**Crystals of four elements: static permittivity, minimum direct gap, refractive index and maximum zone-centre phonon frequency without LO shift**

The table below lists the static permittivity, minimum direct gap, refractive index and maximum zone-centre phonon frequency without LO shift of 15 crystals of four elements. All values were calculated with r2SCAN using the unnamed plane-wave code.

```
crystal      structure  static relative permittivity  minimum direct gap (eV)  long-wavelength refractive index  max. phonon at Γ, no LO shift (cm⁻¹)
LiSiBO4            I-4                             6                      7.9                               1.6                               1002.73
Cs2LiLaCl6       Fm-3m                            10                      5.2                               1.7                                274.76
Sr2SiGeO6        Fm-3m                            19                      2.1                               2.0                                825.40
LiMg2GaS4        I-42m                             7                      3.9                               2.0                                356.33
Mg2SiGeN4           Pc                             8                      4.3                               2.1                                894.08
Sr2ZnWO6          I4/m                            28                      3.7                               2.1                                846.05
K2Li2GeSe4        Fddd                            12                      1.9                               2.2                                403.82
TaNbIn2O8           P2                            18                      4.1                               2.2                                814.78
Y2ScCu3O6         C2/m                            11                      2.8                               2.2                                687.38
ZnGa2SiN4        I-42m                            10                      3.0                               2.3                                813.39
AlGaAg2S4          I-4                             8                      2.0                               2.4                                433.18
Ga4CN2O          I-42m                            11                      2.1                               2.4                                781.46
Mg2Cd2Te3Se         C2                             9                      2.0                               2.4                                273.70
Mg2AlAgTe4       I-42m                             8                      2.3                               2.5                                307.17
MgCdGe2P4          I-4                            12                      1.8                               3.1                                384.16
```

Of all the crystals listed, MgCdGe2P4 has the highest refractive index, at 3.1. The lowest refractive index belongs to LiSiBO4, at 1.6. The refractive index and the minimum direct gap tend to move in opposite directions: where the refractive index is higher, the minimum direct gap is mostly smaller.

Mg2AlAgTe4 and K2Li2GeSe4 are one example that goes against this tendency. Mg2AlAgTe4 has the higher refractive index (2.5 against 2.2), but its minimum direct gap is larger: 2.3 eV against 1.9 eV. The mean refractive index is 1.9 for the 4 crystals that contain lithium, and 2.3 for those that do not.